**Computed values of density, formation energy and volume per atom for crystals that contain zirconium**

The following table contains density, formation energy and volume per atom for 9 crystals that contain zirconium. The values were calculated with VASP 6.6.1 at the mBEEF level.

| crystal | density (g/cm³) | formation energy (eV/atom) | volume per atom (Å³) |
|---|---|---|---|
| MgZrTiO5 (Cmc2_1) | 4.086 | -3.42 | 12.36 |
| ZrTiSi (P-62m) | 5.319 | -0.79 | 17.40 |
| Sr2ZrRuO6 (I4/m) | 5.882 | -2.83 | 13.09 |
| Zr3SnO8 (I-42m) | 6.272 | -3.22 | 11.48 |
| ZrHfTi2Si4 (Pm) | 6.277 | -0.76 | 15.80 |
| Zr2TiNbN2 (Amm2) | 6.787 | -1.22 | 14.32 |
| Ba2ZrPdO6 (Fm-3m) | 6.843 | -2.67 | 13.79 |
| Zr2TaSi2 (P4/mbm) | 8.053 | -0.81 | 17.30 |
| ZrHf2TaN4 (P3m1) | 12.710 | -1.60 | 11.19 |

Crystals with a larger volume per atom tend to have a higher formation energy as well. Against this trend, the formation energy of MgZrTiO5 (-3.42 eV/atom) is lower than that of ZrHf2TaN4 (-1.60 eV/atom), even though the volume per atom of MgZrTiO5 (12.36 Å³) is larger than that of ZrHf2TaN4 (11.19 Å³). The volume per atom ranges from 11.19 Å³ for ZrHf2TaN4 to 17.40 Å³ for ZrTiSi. It cannot be concluded from calculations of this kind that all of these crystals can be made. Some exist only on paper.